This table collects calculated densities of states near the Fermi level for 8 crystals that contain lithium. The calculations were carried out in CP2K with PBE. Before these calculations, the structures were relaxed using a different method, PBEsol. Unlike the other columns, the mean atomic mass comes straight from the formula rather than from the calculations.

| crystal | structure | mean atomic mass (u) | DOS within 0.2 eV of the Fermi level (states/eV per atom) |
|---|---|---|---|
| CaLiSi | P4/nmm | 25 | 0.47 |
| Li2Fe2AsP | P4mm | 39 | 0.57 |
| LiOsO3 | R3c | 49 | 0.56 |
| LiOsO3 | R-3c | 49 | 0.53 |
| LiMgGa2Ge2 | P3m1 | 53 | 0.29 |
| LiTiSe2 | P-3m1 | 53 | 0.57 |
| Li2AgSn | F-43m | 60 | 0.26 |
| LiZnPt6 | P4/mmm | 155 | 0.68 |

Looking at the density of states near the Fermi level, the two ends of the range are LiZnPt6 at 0.68 states/eV per atom and Li2AgSn at 0.26 states/eV per atom. I could not find a clear connection between the density of states near the Fermi level and the mean atomic mass in these results.